# Density and band gap of crystals that contain tin

The rows hold 9 crystals that contain tin. Their density and band gap are calculated values, obtained with PBE+U in SIESTA 5.4.2.

| crystal | structure | density (g/cm³) | band gap (eV) |
|---|---|---|---|
| SnSiO4 | F-43m | 2.485 | 2.260 |
| GeSnO4 | F-43m | 2.706 | 1.071 |
| SnO2 | P3_221 | 4.688 | 1.550 |
| SrCaSn2O6 | Imm2 | 5.588 | 1.521 |
| BaSrTiSnO6 | I-4 | 5.940 | 2.465 |
| Ba3Ti2SnO9 | Cmmm | 6.171 | 2.279 |
| Hf2TiSnO8 | P2 | 6.482 | 3.209 |
| Sr2HfSnO6 | I4/m | 6.752 | 3.591 |
| HfSnO4 | P2/c | 6.856 | 2.782 |

Where the density is higher, the band gap is mostly larger too. SrCaSn2O6 and SnSiO4 go against this. SrCaSn2O6 has the higher density (5.588 g/cm³ against 2.485 g/cm³) but the smaller band gap (1.521 eV against 2.260 eV). The highest density belongs to HfSnO4 (6.856 g/cm³), and the lowest density to SnSiO4 (2.485 g/cm³).

These calculations do not show whether all of these crystals can be made. Some exist only on paper.